Gathered in the table are 13 crystals of space group C2/c, together with their formation energy and band gap as calculated with CP2K using PBE. The mean atomic mass given in the table is not a calculated result but follows directly from the chemical formula.

| crystal | formation energy (eV/atom) | band gap (eV) | mean atomic mass (u) |
|---|---|---|---|
| NaAlSi2O6 | -2.706 | 5.211 | 20 |
| NaVO3 | -2.319 | 3.158 | 24 |
| NaInSi2O6 | -2.391 | 3.444 | 29 |
| Ti3CN2 | -1.534 | 0.000 | 31 |
| KCoS2 | -0.682 | 0.000 | 41 |
| TiSiGe | -0.464 | 0.000 | 50 |
| VAg3O4 | -1.122 | 0.984 | 55 |
| HfTaMoC3 | -0.589 | 0.000 | 82 |
| Hf3NbN4 | -1.692 | 0.000 | 86 |
| PtP2 | -0.590 | 0.000 | 86 |
| Cd2As3I | -0.259 | 0.701 | 96 |
| HfTaWC3 | -0.582 | 0.000 | 97 |
| Hf4Ta2In5 | -0.093 | 0.000 | 150 |

In most of these crystals a higher mean atomic mass is matched by a higher formation energy, although this holds as a tendency rather than a rule. One departure from the trend concerns Hf3NbN4 and TiSiGe. Although the mean atomic mass of Hf3NbN4 is higher, at 86 u compared with 50 u, its formation energy is lower, -1.692 eV/atom against -0.464 eV/atom. Of the crystals in the table, Hf4Ta2In5 has the highest formation energy, at -0.093 eV/atom, while NaAlSi2O6 has the lowest, at -2.706 eV/atom.